The table below lists the density of states near the Fermi level and mean nearest-neighbour distance of 10 films with (100) faces, calculated with PBEsol in the unnamed plane-wave code.

```
crystal          crystal structure                    film  DOS within 0.2 eV of the Fermi level (states/eV per atom)  mean nearest-neighbour distance (Å)
Hf2In5(100)                 P4/mbm                   5.1 Å                                                       0.76                               3.0185
Hf3Ge2(100)                 P4/mbm                   3.5 Å                                                       1.39                               2.7338
TiSi(100)                     Cmmm                   5.4 Å                                                       0.89                               2.6350
Nb2Mo3(100)                   C2/m                  13.0 Å                                                       0.72                               2.6232
NbSiAs(100)                 P4/nmm                   7.0 Å                                                       0.60                               2.5569
Zn3Ru(100)                       –  7 Å, Zn at the surface                                                       0.63                               2.5429
Ga2Pd4SbAs(100)                  –  7 Å, As at the surface                                                       0.49                               2.4824
BaPt4Si4(100)                 I4/m                  16.9 Å                                                       0.35                               2.4760
YRu2P2(100)                 I4/mmm                   6.0 Å                                                       0.58                               2.4233
LaTiO3(100)                   Pnma                   5.6 Å                                                       0.53                               2.0005
```

Where the density of states near the Fermi level is higher, the mean nearest-neighbour distance is usually larger too. An exception is YRu2P2(100): its density of states near the Fermi level is higher than that of Ga2Pd4SbAs(100) (0.58 states/eV per atom against 0.49 states/eV per atom), yet its mean nearest-neighbour distance is smaller (2.4233 Å against 2.4824 Å). Start with the extremes: the density of states near the Fermi level is highest for Hf3Ge2(100), at 1.39 states/eV per atom, and lowest for BaPt4Si4(100), at 0.35 states/eV per atom.